### The maximum gap near the Fermi level and maximum atomic spin moment of point defects in crystals that contain magnesium

The table below lists the maximum gap near the Fermi level and maximum atomic spin moment of 6 point defects in crystals that contain magnesium, calculated with mBJ in VASP 6.6.1. The structures were taken from an earlier relaxation with PBEsol.

| crystal | crystal structure | defect | max. gap near the Fermi level (eV) | max. spin moment of an atom (μB) |
|---|---|---|---|---|
| MgO | wurtzite | Fe-doped, cell of 36 atoms | 2.421 | 3.64 |
| MgSiO3 | C2/m | 25% Al | 4.297 | 0.64 |
| Mg3ZnO4 | R-3m | N-doped, cell of 32 atoms | 3.734 | 0.53 |
| MgZnO2 | P-4m2 | Zn vacancy, cell of 31 atoms | 3.138 | 0.40 |
| Mg3ZnF8 | C2/m | 16.7% Na | 8.979 | 0.28 |
| Mg2SiGeO6 | R3 | Mg-on-Ge antisite, cell of 40 atoms | 5.858 | 0.26 |

With 8.979 eV, the maximum gap near the Fermi level of Mg3ZnF8 with 16.7% Na is the largest in the table. That of Fe-doped MgO, 2.421 eV, is the smallest. The table shows a tendency for the maximum gap near the Fermi level to be smaller in crystals whose maximum atomic spin moment is larger. The trend does not hold for MgSiO3 with 25% Al and the Zn vacancy in MgZnO2. Although the maximum atomic spin moment of MgSiO3 with 25% Al is larger, at 0.64 μB compared with 0.40 μB, its maximum gap near the Fermi level is larger: 4.297 eV against 3.138 eV.